## Density and lattice parameter a of crystals of the CsCl type

This table holds calculated density and lattice parameter a for 13 crystals of the CsCl type. The method is SCAN, the program VASP 6.6.1.

```
crystal	density (g/cm³)	a (Å)
FeCo	8.49	2.821
AlIr	14.01	2.962
AgF	8.07	2.967
MnPd	8.96	3.104
TiPd	8.23	3.146
MgAg	6.26	3.272
HfPd	13.44	3.277
AgBr	6.96	3.552
YAg	6.96	3.607
LaAg	7.51	3.793
TlBr	7.50	3.978
CsBr	4.44	4.301
CsI	4.44	4.597
```

The lattice parameter a ranges from 2.821 Å for FeCo to 4.597 Å for CsI. The density mostly falls as the lattice parameter a rises: a larger lattice parameter a tends to mean a lower density.

HfPd and AgF run against this: HfPd has the larger lattice parameter a (3.277 Å against 2.967 Å), yet its density is higher (13.44 g/cm³ against 8.07 g/cm³). Averaged over the 3 crystals that contain bromine, the lattice parameter a is 3.944 Å, against 3.355 Å for the others.